Using rSCAN as implemented in GPAW, the volume per atom and density were computed for 11 crystals that contain zirconium. The table summarizes these values. While the other quantities were calculated, the mean atomic mass is obtained simply from the formula.

<table>
<tr><th>crystal</th><th>structure</th><th>mean atomic mass (u)</th><th>volume per atom (Å³)</th><th>density (g/cm³)</th></tr>
<tr><td>ZrO2</td><td>fluorite</td><td>41</td><td>10.9</td><td>6.274</td></tr>
<tr><td>ZrO2</td><td>P4_2/nmc</td><td>41</td><td>11.2</td><td>6.086</td></tr>
<tr><td>ZrNi2</td><td>cubic Laves</td><td>70</td><td>13.7</td><td>8.413</td></tr>
<tr><td>Ba2ZrTiO6</td><td>P4mm</td><td>51</td><td>13.9</td><td>6.078</td></tr>
<tr><td>ZrHfO4</td><td>I-4m2</td><td>56</td><td>14.1</td><td>6.555</td></tr>
<tr><td>Ba4Zr2HfTiO12</td><td>I4mm</td><td>58</td><td>14.2</td><td>6.712</td></tr>
<tr><td>Ba2ZrHfO6</td><td>P4/mmm</td><td>64</td><td>14.7</td><td>7.241</td></tr>
<tr><td>BaZrO3</td><td>cubic perovskite</td><td>55</td><td>14.8</td><td>6.210</td></tr>
<tr><td>ZrNiGe2</td><td>Pmn2_1</td><td>74</td><td>16.2</td><td>7.549</td></tr>
<tr><td>ZrSeO</td><td>half-Heusler</td><td>62</td><td>17.6</td><td>5.857</td></tr>
<tr><td>ZrSe2</td><td>fluorite</td><td>83</td><td>23.7</td><td>5.826</td></tr>
</table>

A larger volume per atom usually goes together with a higher mean atomic mass in this table. A case that does not fit is that of BaZrO3 and ZrNi2. The volume per atom is 14.8 Å³ for BaZrO3 and 13.7 Å³ for ZrNi2, and the mean atomic mass is 55 u and 70 u, so the crystal with the larger volume per atom here has the lower mean atomic mass. Averaged over the 8 crystals that contain oxygen, the volume per atom is 13.9 Å³. For the remaining crystals the mean is 17.9 Å³. A calculation of this kind does not reveal whether a crystal can be made. Some of the crystals considered here exist only on paper.